# Minimum direct gap and mean nearest-neighbour distance of single layers that contain bromine

This table lists 7 single layers that contain bromine with their minimum direct gap and mean nearest-neighbour distance. All values were calculated with WC in SIESTA.

| crystal | minimum direct gap (eV) | mean nearest-neighbour distance (Å) |
|---|---|---|
| CdIBr | 2.78 | 2.87 |
| BiSbBr6 | 2.71 | 2.84 |
| HgPbBr4 | 2.67 | 2.87 |
| CdHgBr4 | 2.57 | 2.79 |
| ZnHgBr4 | 2.44 | 2.67 |
| Mg2PBr | 0.99 | 2.52 |
| Zn2PBr | 0.64 | 2.37 |

Crystals with a larger minimum direct gap mostly have a larger mean nearest-neighbour distance as well, though the rule does not hold for every pair. Not every pair follows this. BiSbBr6 has a larger minimum direct gap than HgPbBr4, 2.71 eV against 2.67 eV, yet its mean nearest-neighbour distance is smaller: 2.84 Å against 2.87 Å. The largest minimum direct gap in the table belongs to CdIBr, at 2.78 eV, and the smallest to Zn2PBr, at 0.64 eV.